Crystals of space group P-3m1: calculated density and volume per atom

For 11 crystals of space group P-3m1 we collect here the density and volume per atom, obtained from calculations with PBE in VASP. Unlike the other columns, the mean atomic mass is not calculated but read off from the formula.

\begin{tabular}{lrrr}
\hline
crystal & density (g/cm³) & mean atomic mass (u) & volume per atom (Å³) \\
\hline
Ba3TaH9 & 4.74 & 46.31 & 16.21 \\
SnC2 & 3.84 & 47.58 & 20.56 \\
Cu5Mo & 8.85 & 68.95 & 12.93 \\
MnFe2N2 & 7.32 & 38.93 & 8.83 \\
Na2Pd & 3.71 & 50.80 & 22.71 \\
Hf3SnS8 & 4.92 & 75.89 & 25.62 \\
Al3WO2 & 6.78 & 49.46 & 12.11 \\
GaAlN2 & 5.60 & 31.18 & 9.25 \\
Fe2C3 & 6.20 & 29.54 & 7.91 \\
Ti2BiO3 & 5.92 & 58.79 & 16.48 \\
Ga4SnS3 & 4.61 & 61.72 & 22.23 \\
\hline
\end{tabular}

In this set, no crystal exceeds Cu5Mo in density (8.85 g/cm³), and none falls below Na2Pd (3.71 g/cm³). On the whole, the volume per atom is smaller in crystals whose density is higher, although not in every case.

The tendency breaks down for Cu5Mo and Fe2C3: Cu5Mo has the higher density of the two (8.85 g/cm³ against 6.20 g/cm³), yet its volume per atom (12.93 Å³) is larger than that of Fe2C3 (7.91 Å³). The mean atomic mass explains the result. It is 68.95 u for Cu5Mo and 29.54 u for Fe2C3, and this difference more than makes up for the larger volume per atom of Cu5Mo, so Cu5Mo has the higher density. The pair of Hf3SnS8 and SnC2 also runs against the trend. The density of Hf3SnS8 is higher, at 4.92 g/cm³ compared with 3.84 g/cm³ for SnC2, but its volume per atom of 25.62 Å³ is larger than the 20.56 Å³ found for SnC2. Although Hf3SnS8 has the larger volume per atom, it is the denser of the two. The reason is that its atoms are heavier on average, 75.89 u against 47.58 u for SnC2. If we separate out the 3 crystals that contain tin, their mean density comes to 4.46 g/cm³, while the rest average 6.14 g/cm³.